# Computed lattice parameter c and bulk modulus of crystals of the CdI2 type

For 8 crystals of the CdI2 type I computed lattice parameter c and bulk modulus at the PBE+D3(BJ) level in VASP 6.6.1. The table gives the values. The mean atomic mass is not a result of the calculations. It follows directly from the formula.

```
crystal  mean atomic mass (u)  c (Å)  bulk modulus (GPa)
VCl2                       41   5.61                  28
TiSe2                      69   5.86                  44
WS2                        83   5.90                  58
PtS2                       86   4.67                  61
NiTe2                     105   5.11                  70
ZrTe2                     115   6.54                  34
PtSe2                     118   4.82                  70
HfTe2                     145   6.56                  33
```

On the whole, a higher bulk modulus goes with a smaller lattice parameter c in this table. This does not hold for WS2 and VCl2. Although WS2 has the higher bulk modulus (58 GPa against 28 GPa), its lattice parameter c of 5.90 Å is larger than that of VCl2, 5.61 Å.